Crystals that contain selenium: minimum direct gap and effective electron mass

The following table covers 12 crystals that contain selenium. The minimum direct gap and effective electron mass given there were calculated in GPAW with local orbitals with LDA. The crystal structures had been relaxed beforehand with PBE+D3(BJ). I should add that the mean atomic mass comes from the formula, not from the calculations.

```
crystal	structure	mean atomic mass (u)	minimum direct gap (eV)	electron mass (mₑ)
W3MoSe2S6	Cm	83	1.4	0.56
WMoSe2S2	P-6m2	84	1.2	0.49
WSeS	P-3m1	98	1.7	0.48
Al4Se3S	P3m1	47	2.0	0.48
W4Te3Se5	P3m1	126	1.0	0.47
Al3Ga5Se8	P3m1	66	1.0	0.47
Sn3SeS5	P3m1	66	1.0	0.35
Al4Te2SeS	Cm	59	1.1	0.34
Ga4Te2SeS	Cm	81	0.4	0.30
Sn3Se4S2	Cm	82	0.8	0.28
As2Se3	C2/m	77	0.6	0.20
BiAsTeSe2	R3m	114	0.4	0.12
```

Of the crystals in the table, W3MoSe2S6 has the largest effective electron mass, at 0.56 mₑ, and BiAsTeSe2 has the smallest effective electron mass, at 0.12 mₑ. Crystals with a larger effective electron mass tend, on the whole, to have a larger minimum direct gap as well.

An exception can be seen in W3MoSe2S6, whose effective electron mass (0.56 mₑ) is larger than that of Al4Se3S (0.48 mₑ), while its minimum direct gap (1.4 eV) is smaller than that of Al4Se3S (2.0 eV). Comparing W4Te3Se5 with Al4Te2SeS gives a further counterexample: the effective electron mass is 0.47 mₑ for W4Te3Se5 and 0.34 mₑ for Al4Te2SeS, whereas the minimum direct gap is 1.0 eV for W4Te3Se5 and 1.1 eV for Al4Te2SeS, so the minimum direct gap of W4Te3Se5 is smaller despite its larger effective electron mass. The mean effective electron mass is 0.50 mₑ for the 4 crystals that contain tungsten, against 0.32 mₑ for the rest.